Crystals that contain sulfur: effective hole mass, band gap and effective electron mass

Here we list effective hole mass, band gap and effective electron mass for 9 crystals that contain sulfur. The calculations used SCAN+rVV10 and were run in VASP 6.6.1. Before these calculations, all structures had been relaxed with r2SCAN. The mean atomic mass is given by the formula of each crystal. It is not a result of the calculations.

```
crystal             hole mass (mₑ)  band gap (eV)  electron mass (mₑ)  mean atomic mass (u)
Ca2Ag3AuSi2S8 (P2)           1.156            1.5                0.63                    57
CaAgAuSiS4 (C2)              0.445            1.0                0.32                    63
Ca2AgAu3Si2S8 (P2)           0.522            1.2                0.31                    68
CaAg2SiS4 (I222)             0.393            0.8                0.28                    52
CaAu2SiS4 (I222)             0.522            1.4                0.28                    74
CuSiAsS (R3m)                0.363            0.4                0.25                    50
Zn3Ga3SbAs2S3 (Cm)           0.159            0.9                0.12                    64
Zn3Ga3Sb2AsS3 (Cm)           0.141            0.5                0.12                    68
ZnIn4P4S (R3m)               0.210            0.9                0.09                    68
```

The table shows a trend. Where the effective hole mass is larger, the effective electron mass is mostly larger. CaAu2SiS4 is an exception. Its effective hole mass is larger than that of CaAgAuSiS4 (0.522 mₑ against 0.445 mₑ). Yet its effective electron mass is smaller: 0.28 mₑ against 0.32 mₑ.